VASP calculations with PBEsol give the maximum atomic spin moment, density of states near the Fermi level and degree of spin polarisation near the Fermi level of the 11 crystals of space group P-62m listed here.

\begin{tabular}{lrrr}
\hline
crystal & max. spin moment of an atom (μB) & DOS within 0.2 eV of the Fermi level (states/eV per atom) & degree of spin polarisation (\%) \\
\hline
CrGaP & 0.433 & 0.786 & 3.42 \\
NbMnGe & 0.861 & 0.688 & 29.82 \\
CoPdSi & 0.423 & 0.858 & 34.79 \\
Ti3V3Si2Ge & 0.484 & 1.024 & 40.40 \\
CeHgPd & 0.368 & 2.570 & 47.98 \\
CoAuAs & 0.859 & 0.964 & 56.18 \\
CeMgPd & 0.612 & 2.709 & 56.84 \\
Ta2CrN3 & 1.616 & 0.312 & 60.85 \\
MnFeAs & 2.951 & 0.571 & 64.66 \\
Y3CoO6 & 2.410 & 0.575 & 88.91 \\
Y3MnO6 & 3.456 & 0.472 & 100.00 \\
\hline
\end{tabular}

A higher density of states near the Fermi level tends to go with a smaller maximum atomic spin moment. Compared with CoPdSi, CeMgPd has a higher density of states near the Fermi level, 2.709 states/eV per atom against 0.858 states/eV per atom, but a larger maximum atomic spin moment, 0.612 μB against 0.423 μB. Likewise, the higher density of states near the Fermi level of CoAuAs relative to CrGaP (0.964 states/eV per atom vs. 0.786 states/eV per atom) coincides with a larger maximum atomic spin moment (0.859 μB vs. 0.433 μB). CeMgPd has the highest density of states near the Fermi level (2.709 states/eV per atom), Ta2CrN3 the lowest (0.312 states/eV per atom).